# Crystals that contain tantalum, with computed formation energy, density and mean nearest-neighbour distance

The table below lists the formation energy, density and mean nearest-neighbour distance of 11 crystals that contain tantalum, as calculated with PET-OMat-S in UPET 0.3.1.

\begin{tabular}{lrrr}
\hline
crystal & formation energy (eV/atom) & density (g/cm³) & mean nearest-neighbour distance (Å) \\
\hline
TaAl5 (R32) & -0.1652 & 5.33 & 2.77 \\
Ti4Ta2CrAlC4 (P-6m2) & -0.6279 & 7.38 & 2.25 \\
TaNbSi2 (P4/mmm) & -0.1355 & 7.96 & 2.58 \\
Ta4Nb4P7C (Imm2) & -0.8088 & 8.81 & 2.46 \\
Ta2NbMoC3 (Pm) & -0.4363 & 11.39 & 2.17 \\
Ta3NbCo8 (P3m1) & -0.2034 & 12.12 & 2.50 \\
TaCo3 (Cu3Au type) & -0.2420 & 12.36 & 2.57 \\
Ta2MoC3 (C2/m) & -0.3923 & 12.47 & 2.21 \\
Ta2PtWGe4 (Pm) & 0.0504 & 12.97 & 2.60 \\
TaAgRu2 (Heusler) & 0.1325 & 12.99 & 2.73 \\
Ta4NbN5 (P-6m2) & -1.1863 & 13.40 & 2.24 \\
\hline
\end{tabular}

- A tendency can be seen in the table: where the mean nearest-neighbour distance is larger, the formation energy is usually higher too.
- The trend does not hold for Ta4Nb4P7C and Ta2MoC3: although Ta4Nb4P7C has the larger mean nearest-neighbour distance of the two (2.46 Å against 2.21 Å), its formation energy of −0.8088 eV/atom is lower than the −0.3923 eV/atom of Ta2MoC3.
- The formation energy ranges from −1.1863 eV/atom for Ta4NbN5 to 0.1325 eV/atom for TaAgRu2.